## Table of densities of states near the Fermi level for crystals of space group F-43m

This report covers 16 crystals of space group F-43m. Their densities of states near the Fermi level were obtained from PBE calculations carried out with CP2K 2026.2. We did not relax the structures with the same method. They had been relaxed with PBEsol before these calculations. The mean atomic mass is included for reference and is simply worked out from the formula of each crystal.

| crystal | DOS within 0.2 eV of the Fermi level (states/eV per atom) | mean atomic mass (u) |
|---|---|---|
| ZrHfPt4 | 0.56 | 175 |
| LuZrPt4 | 0.65 | 174 |
| SrZrPt4 | 0.46 | 160 |
| ScZrPt4 | 0.69 | 153 |
| MnAgPtGe | 0.33 | 108 |
| MnGaAgPt | 0.43 | 107 |
| MnInNiAu | 0.54 | 106 |
| InCu2Ag | 0.27 | 87 |
| NbCo4W | 1.61 | 85 |
| GaCu2Ag | 0.27 | 76 |
| AlCu2Ag | 0.26 | 65 |
| Li2PdSb | 0.31 | 61 |
| Li2AgSn | 0.26 | 60 |
| KLaHfNbO6 | 0.22 | 55 |
| KLaTiBiO6 | 0.19 | 53 |
| Li2AlPd | 0.36 | 37 |

The density of states near the Fermi level and the mean atomic mass broadly move together here. Where the density of states near the Fermi level is higher, the mean atomic mass is mostly higher too. Compare NbCo4W with SrZrPt4. Although NbCo4W has a higher density of states near the Fermi level (1.61 states/eV per atom versus 0.46 states/eV per atom), its mean atomic mass is lower (85 u versus 160 u).